### Crystals that contain selenium compared by Poisson's ratio, elastic constant C11, minimum direct gap and c-axis thermal expansion coefficient at 300 K

This entry collects the Poisson's ratio, elastic constant C11, minimum direct gap and c-axis thermal expansion coefficient at 300 K of 9 crystals that contain selenium. All values come from PBEsol calculations run in VASP.

| crystal | Poisson's ratio | C11 (GPa) | minimum direct gap (eV) | c-axis thermal expansion coefficient at 300 K (×10⁻⁶/K) |
|---|---|---|---|---|
| CdSe (wurtzite) | 0.370 | 73.2 | 0.5 | 3 |
| Bi2SeO2 (I4/mmm) | 0.325 | 164.9 | 1.4 | 20 |
| CdPb2Se3 (P-3m1) | 0.323 | 88.7 | 0.4 | 23 |
| MgPb2Se3 (P-3m1) | 0.285 | 89.2 | 0.4 | 22 |
| MgPbSe2 (R-3m) | 0.279 | 93.7 | 0.8 | 19 |
| KInSe2 (I4/mcm) | 0.254 | 40.4 | 1.7 | 15 |
| LiBiSe2 (R-3m) | 0.252 | 83.9 | 0.9 | 28 |
| LiYSe2 (R-3m) | 0.243 | 99.9 | 2.6 | 29 |
| LiInSe2 (R-3m) | 0.225 | 103.4 | 1.0 | 30 |

On the whole, the Poisson's ratio runs against the c-axis thermal expansion coefficient at 300 K. Where the c-axis thermal expansion coefficient at 300 K is larger, the Poisson's ratio is usually lower. Compare CdPb2Se3 with KInSe2. The former has the larger c-axis thermal expansion coefficient at 300 K, 23 ×10⁻⁶/K against 15 ×10⁻⁶/K, but its Poisson's ratio is higher, 0.323 against 0.254. The c-axis thermal expansion coefficient at 300 K ranges from 3 ×10⁻⁶/K for CdSe to 30 ×10⁻⁶/K for LiInSe2.